# Calculated elastic constant C33 and c-axis lattice thermal conductivity at 300 K of crystals of space group P3m1

The following table gives calculated values for 7 crystals of space group P3m1: the elastic constant C33 and c-axis lattice thermal conductivity at 300 K, obtained with PBEsol in the unnamed plane-wave code.

| crystal | C33 (GPa) | c-axis lattice thermal conductivity at 300 K (W/(m K)) |
|---|---|---|
| GaB2SbAs2 | 232.9 | 31.3 |
| Al6SbP5 | 160.3 | 8.0 |
| Ga5InAs6 | 140.8 | 11.4 |
| Zn6Te3Se2S | 113.3 | 5.6 |
| Ga5InSb6 | 108.3 | 8.2 |
| Al2GaInSb4 | 103.0 | 8.7 |
| In2SbAs | 89.0 | 8.4 |

No clear connection between the elastic constant C33 and the c-axis lattice thermal conductivity at 300 K can be read from this table. The 4 crystals that contain indium have a mean elastic constant C33 of 110.3 GPa. For the others, the mean is 168.8 GPa.